Density and volume per atom across crystals of space group P-3m1

This table covers 17 crystals of space group P-3m1 and gives density and volume per atom for each. The values come from PBE calculations run in the unnamed code.

```
crystal	density (g/cm³)	volume per atom (Å³)
Sn3I2	4.24	47.79
Sn2Sb3Te	5.54	36.51
Na2CdS2	2.22	33.35
In2As3	5.21	28.96
LiIn4	6.12	25.29
Sc5S	3.08	23.10
As3P2	4.80	19.82
MgBeS3	2.36	18.20
TiAg2	8.31	17.55
Li3S2	1.78	15.88
Mg2Zn3O	4.92	14.66
RhIr2	18.67	14.45
Al4B3Sb	3.89	13.99
Fe2Pt	12.67	13.40
NiCu5	8.89	11.72
Hf2B5	8.82	11.06
NaB4	2.06	10.68
```

In this table the volume per atom neither rises nor falls with the density in any clear way. Density is the mean atomic mass divided by the volume per atom. With mass in u and volume in Å³, multiply by 1.6605 to get g/cm³.